Results for crystals of four elements: maximum zone-centre phonon frequency without LO shift, minimum optical phonon frequency and mean nearest-neighbour distance

The table lists the maximum zone-centre phonon frequency without LO shift, minimum optical phonon frequency and mean nearest-neighbour distance of 9 crystals of four elements, calculated with PET-OMat-S in UPET.

```
crystal      structure  max. phonon at Γ, no LO shift (cm⁻¹)  min. optical phonon at Γ (cm⁻¹)  mean nearest-neighbour distance (Å)
MgCdW2O8            P2                                845.55                            93.44                                 1.93
Sr2MnSnO6       P4/mmm                                741.70                            87.05                                 2.12
Ba2ZrVO6        P4/mmm                                720.58                          -423.92                                 2.19
ZrHfMo2O8         Pmmm                                661.53                           102.19                                 2.18
Ti2VMoSi4         Pmm2                                422.06                           125.42                                 2.57
Al6Co2RhIr3      P-3m1                                356.14                            79.94                                 2.54
MnFe2Ni5Pt4       Pmm2                                261.86                            75.80                                 2.57
TiAgIrMo          Pmm2                                248.05                            57.18                                 2.77
Cd2Pb3SeS4         R3m                                237.85                           -35.44                                 2.88
```

Of all entries, Cd2Pb3SeS4 reaches the largest mean nearest-neighbour distance (2.88 Å) and MgCdW2O8 the smallest (1.93 Å). As the mean nearest-neighbour distance increases, the maximum zone-centre phonon frequency without LO shift mostly decreases. Ba2ZrVO6 and ZrHfMo2O8 run against this tendency: Ba2ZrVO6 has the larger mean nearest-neighbour distance (2.19 Å against 2.18 Å), yet its maximum zone-centre phonon frequency without LO shift is higher, 720.58 cm⁻¹ against 661.53 cm⁻¹. Negative values in the phonon table denote imaginary frequencies. They show that the structure is not stable in this form. These calculations say nothing about whether each crystal can be made, and some of them exist only on paper.